**Maximum atomic spin moment, density and volume per atom for a set of crystals of space group P-3m1**

The values in the table below are the maximum atomic spin moment, density and volume per atom of 12 crystals of space group P-3m1, calculated with PBEsol using Quantum ESPRESSO 7.5. Unlike the other columns, the mean atomic mass was not calculated but simply taken from the formula.

<table>
<tr><th>crystal</th><th>max. spin moment of an atom (μB)</th><th>density (g/cm³)</th><th>volume per atom (Å³)</th><th>mean atomic mass (u)</th></tr>
<tr><td>CrAgTe2</td><td>3.1</td><td>7.527</td><td>22.891</td><td>103.77</td></tr>
<tr><td>CrCuTe2</td><td>3.1</td><td>7.489</td><td>20.550</td><td>92.69</td></tr>
<tr><td>MnCr2Sb3</td><td>2.8</td><td>7.562</td><td>19.186</td><td>87.37</td></tr>
<tr><td>CsVMo2O8</td><td>1.2</td><td>3.811</td><td>18.290</td><td>41.98</td></tr>
<tr><td>SrMn2P2</td><td>1.7</td><td>4.963</td><td>17.360</td><td>51.89</td></tr>
<tr><td>Fe2Pt</td><td>2.8</td><td>13.080</td><td>12.982</td><td>102.26</td></tr>
<tr><td>CoCuPd</td><td>1.8</td><td>10.275</td><td>12.331</td><td>76.30</td></tr>
<tr><td>Mn4Sn2CN</td><td>1.8</td><td>8.258</td><td>12.145</td><td>60.40</td></tr>
<tr><td>MnCr2P3</td><td>1.3</td><td>5.856</td><td>11.903</td><td>41.98</td></tr>
<tr><td>Na2CuO2</td><td>0.5</td><td>4.005</td><td>11.735</td><td>28.30</td></tr>
<tr><td>Mn2CdSiO6</td><td>3.0</td><td>5.304</td><td>10.844</td><td>34.64</td></tr>
<tr><td>Sc5NiN6</td><td>0.6</td><td>4.833</td><td>10.522</td><td>30.63</td></tr>
</table>

The volume per atom and the mean atomic mass broadly go together here, so that a larger volume per atom usually comes with a higher mean atomic mass. CsVMo2O8 and CoCuPd go against the trend. With a volume per atom of 18.290 Å³, CsVMo2O8 lies above CoCuPd at 12.331 Å³, while its mean atomic mass is lower, at 41.98 u against 76.30 u.

The volume per atom ranges from 10.522 Å³ for Sc5NiN6 up to 22.891 Å³ for CrAgTe2. Among the crystals that contain chromium, of which there are 4, the mean volume per atom comes to 18.633 Å³. The other crystals have a mean of 13.276 Å³.